Calculated gap between filled and empty levels, maximum atomic spin moment and defect formation energy for point defects in crystals that contain cobalt

Here you will find 6 point defects in crystals that contain cobalt, each with its gap between filled and empty levels, maximum atomic spin moment and defect formation energy as calculated in GPAW at the r2SCAN level.

```
crystal	crystal structure	defect	gap between filled and empty levels (eV)	max. spin moment of an atom (μB)	defect formation energy (eV)
TiCoSb	half-Heusler	Ti-on-Sb antisite, cell of 24 atoms	0.0	0.366	2.85
Zn2Co3O8	P6_3mc	Zn-on-Co antisite, cell of 26 atoms	0.1	0.938	1.80
ZrCoBi	half-Heusler	Zr-on-Co antisite, cell of 24 atoms	0.0	1.071	5.15
Cs2ScCoBr6	P-3m1	Cs interstitial, cell of 31 atoms	0.7	1.875	1.24
CoSb3	Im-3	Co-on-Sb antisite, cell of 32 atoms	0.0	1.994	2.76
Ba2CoO4	Pnma	O interstitial, cell of 29 atoms	0.8	3.084	0.72
```

Crystals with a higher defect formation energy mostly have a smaller gap between filled and empty levels. The defect energies are for neutral defects and for atoms exchanged with the pure elements.